Table of surface energy and ionisation energy for films that contain zinc

The following table summarises surface energy and ionisation energy for 10 films that contain zinc. The values were computed in VASP at the PBEsol level.

```
crystal          crystal structure    film  surface energy (J/m²)  ionisation energy (eV)
ZnHgSeS(11-20)                 R3m   6.0 Å                    0.3                     5.7
MgZnHgTe3(100)                Imm2  11.2 Å                    0.3                     5.2
Zn4CdSe5(11-20)                R3m   8.1 Å                    0.4                     5.7
ZnCd2SeS2(010)                Imm2  18.2 Å                    0.4                     5.7
CaZn2P2(11-20)               P-3m1   8.0 Å                    0.9                     4.2
Zn2SiO4(110)                 I-42d   9.9 Å                    1.0                     7.7
ZnO(110)               zinc blende   6.4 Å                    1.0                     6.0
MgZn2O3(11-20)                P3m1   4.8 Å                    1.2                     5.7
ZnSn2O5(001)                  Cmcm  15.4 Å                    1.7                     6.5
Mg4ZnO5(110)                  I4/m   9.4 Å                    1.7                     4.8
```

A clear connection between the ionisation energy and the surface energy is not apparent in these data. A mean surface energy of 1.3 J/m² is obtained for the 5 crystals that contain oxygen, compared with 0.5 J/m² for the rest.